# Crystals of space group P4mm that contain selenium: formation energy, lattice parameter a and density

11 crystals of space group P4mm that contain selenium were calculated with LDA in CP2K 2026.2. The table gives their formation energy, lattice parameter a and density. Mean atomic mass comes from the formula, not from the calculations.

| crystal | mean atomic mass (u) | formation energy (eV/atom) | a (Å) | density (g/cm³) |
|---|---|---|---|---|
| Cr2TeSe | 78 | −0.08 | 3.4947 | 6.66 |
| Fe2TeSe | 80 | −0.09 | 3.5151 | 7.12 |
| Mn2TeSe | 79 | −0.11 | 3.5546 | 6.86 |
| Ni4Te3Se | 87 | −0.11 | 3.5919 | 7.77 |
| Cd4TeSeS2 | 90 | −0.43 | 3.9412 | 6.74 |
| Cd8Te2Se3S3 | 93 | −0.42 | 3.9548 | 6.87 |
| Cd3SnTeSe3 | 103 | −0.38 | 4.0817 | 7.09 |
| Zn4Te3Se | 90 | −0.33 | 4.1415 | 6.03 |
| CdSnTeSe | 109 | −0.32 | 4.1473 | 6.90 |
| Sn2TeSe | 111 | 0.15 | 4.1566 | 7.08 |
| GeSnTeSe | 99 | −0.20 | 4.1672 | 6.24 |

Crystals with a higher mean atomic mass mostly have a larger lattice parameter a as well. Compare CdSnTeSe with GeSnTeSe: mean atomic mass 109 u and 99 u, lattice parameter a 4.1473 Å and 4.1672 Å. Here the higher mean atomic mass comes with the smaller lattice parameter a. The lattice parameter a is largest for GeSnTeSe at 4.1672 Å and smallest for Cr2TeSe at 3.4947 Å. Averaged over the 4 crystals that contain tin, the lattice parameter a is 4.1382 Å. The remaining entries average 3.7420 Å.